Data for crystals that contain silver: elastic constant C13, mean nearest-neighbour distance and Debye temperature

Values of elastic constant C13, mean nearest-neighbour distance and Debye temperature are given for 8 crystals that contain silver. They were obtained from PET-OMAD-S calculations run in UPET.

```
crystal             C13 (GPa)  mean nearest-neighbour distance (Å)  elastic Debye temperature (K)
Cs2AgBiI6 (P4/mmm)        9.2                                3.180                          122.5
Ag3AsS4 (I-42m)          55.7                                2.327                          195.3
ZnCuAgSiS4 (I-4)         68.9                                2.232                          319.6
MgAg2SnSe4 (I-42m)       43.9                                2.579                          184.1
AgGaS2 (I-42d)           58.1                                2.342                          250.9
CdAg2GeTe4 (I-42m)       38.0                                2.684                          170.2
BeAg2SnSe4 (I-42m)       51.1                                2.377                          203.0
CuAg (P4/mmm)           118.9                                2.680                          282.2
```

The table shows a broad inverse relation between Debye temperature and mean nearest-neighbour distance: a higher Debye temperature usually accompanies a smaller mean nearest-neighbour distance. Counter to this, CuAg combines a higher Debye temperature than Ag3AsS4 (282.2 K against 195.3 K) with a larger mean nearest-neighbour distance (2.680 Å against 2.327 Å). No crystal in the table exceeds Cs2AgBiI6 in mean nearest-neighbour distance (3.180 Å), and none falls below ZnCuAgSiS4 (2.232 Å). Such calculations leave open whether all of these crystals can be made. A part of them exists only on paper.